For 7 crystals that contain magnesium, the minimum direct gap and effective hole mass given in the table were obtained from MS2 calculations performed with VASP. Structural relaxation preceded these calculations and was done with PBEsol.

```
crystal            minimum direct gap (eV)  hole mass (mₑ)
MgGeAs2 (Pna2_1)                      1.31             0.2
MgAg2SiTe4 (I-4)                      1.25             0.3
MgGeP2 (Pna2_1)                       2.06             0.4
MgGeN2 (Pna2_1)                       2.99             0.6
CaMgTi2O6 (I-42m)                     2.78             0.9
MgAg2SiS4 (I-4)                       2.36             1.2
MgCO3 (R-3c)                          6.13             3.2
```

The minimum direct gap is largest for MgCO3 (6.13 eV) and smallest for MgAg2SiTe4 (1.25 eV). In general, a larger minimum direct gap goes along with a larger effective hole mass in this set.

This trend does not hold for every pair, however. Of MgGeN2 and MgAg2SiS4, MgGeN2 has the larger minimum direct gap (2.99 eV against 2.36 eV), yet its effective hole mass (0.6 mₑ) is smaller than that of MgAg2SiS4 (1.2 mₑ). The series MgGeN2 2.99 eV, MgGeP2 2.06 eV, MgGeAs2 1.31 eV shows a minimum direct gap that decreases with every step down the group of the changing element.